Elastic constant C44, elastic constant C12 and shear modulus of crystals of space group Pm-3m

This page collects elastic constant C44, elastic constant C12 and shear modulus for 21 crystals of space group Pm-3m. All values come from PBEsol calculations in Quantum ESPRESSO.

| crystal | C44 (GPa) | C12 (GPa) | shear modulus (GPa) |
|---|---|---|---|
| LaB6 | 91 | 26.4 | 134 |
| Y3PbC | 58 | 34.8 | 64 |
| Mg3GaP | 14 | 21.1 | 20 |
| As | 26 | 32.9 | 41 |
| Hf3CuN4 | 129 | 142.6 | 153 |
| La3AlN | 40 | 34.3 | 46 |
| MgZn3Se4 | 36 | 52.3 | 39 |
| Sc3MoN | 59 | 87.3 | 60 |
| GaIn3N4 | 132 | 133.8 | 107 |
| Na3IO | 23 | 18.1 | 22 |
| YRh3C | 84 | 157.6 | 89 |
| Zr3HfCN3 | 140 | 109.2 | 173 |
| La3PbC | 37 | 30.4 | 42 |
| Sc3InN | 89 | 55.5 | 90 |
| AlIn3N4 | 147 | 137.8 | 118 |
| La3AlC | 34 | 35.3 | 35 |
| Ti3CdC | 95 | 68.9 | 109 |
| Ti4C3N | 194 | 123.2 | 208 |
| Hf3PbB | 58 | 61.4 | 72 |
| AlFe3B | 75 | 86.6 | 107 |
| Sr3BiAs | 13 | 4.5 | 21 |

The table places Ti4C3N at one end of the shear modulus range, with 208 GPa, and Mg3GaP at the other, with 20 GPa. The table shows a tendency for elastic constant C44 and shear modulus to rise together.

One departure is seen for GaIn3N4, whose elastic constant C44 of 132 GPa is higher than the 91 GPa of LaB6, while its shear modulus of 107 GPa is lower than the 134 GPa of LaB6. AlIn3N4 and Hf3CuN4 likewise go against it. With 147 GPa, AlIn3N4 has a higher elastic constant C44 than Hf3CuN4 with 129 GPa, yet the shear modulus of AlIn3N4 (118 GPa) is lower than that of Hf3CuN4 (153 GPa). On average, the shear modulus comes to 119 GPa for the 8 crystals that contain nitrogen and to 61 GPa for the rest.